Computed values: density, maximum zone-centre phonon frequency without LO shift and minimum optical phonon frequency of crystals of space group P-3m1 that contain ruthenium

VASP was used with PBEsol to calculate the density, maximum zone-centre phonon frequency without LO shift and minimum optical phonon frequency of 9 crystals of space group P-3m1 that contain ruthenium. The table gives the results.

| crystal | density (g/cm³) | max. phonon at Γ, no LO shift (cm⁻¹) | min. optical phonon at Γ (cm⁻¹) |
|---|---|---|---|
| Al2Ru | 5.8 | 349.96 | 171.26 |
| NbAl2Ru3 | 8.9 | 332.09 | 170.82 |
| Al2CuRu3 | 9.0 | 353.13 | 131.62 |
| RhRu | 12.6 | 276.92 | 116.49 |
| Ru3Si2 | 8.7 | 376.72 | 111.60 |
| TiNb3Al2Ru6 | 9.4 | 317.55 | 103.26 |
| IrRu | 17.8 | 269.33 | 100.98 |
| RuMo | 11.3 | 237.24 | 68.88 |
| Nb4Ru2CN | 9.3 | 650.27 | 48.58 |

In most pairs of crystals, the one with the higher maximum zone-centre phonon frequency without LO shift has the lower density. Nb4Ru2CN is an exception. Its maximum zone-centre phonon frequency without LO shift is higher than that of Al2Ru, 650.27 cm⁻¹ against 349.96 cm⁻¹. Yet its density is higher, 9.3 g/cm³ against 5.8 g/cm³. For IrRu, the density is 17.8 g/cm³. No other crystal here reaches that. At the other end stands Al2Ru, with 5.8 g/cm³.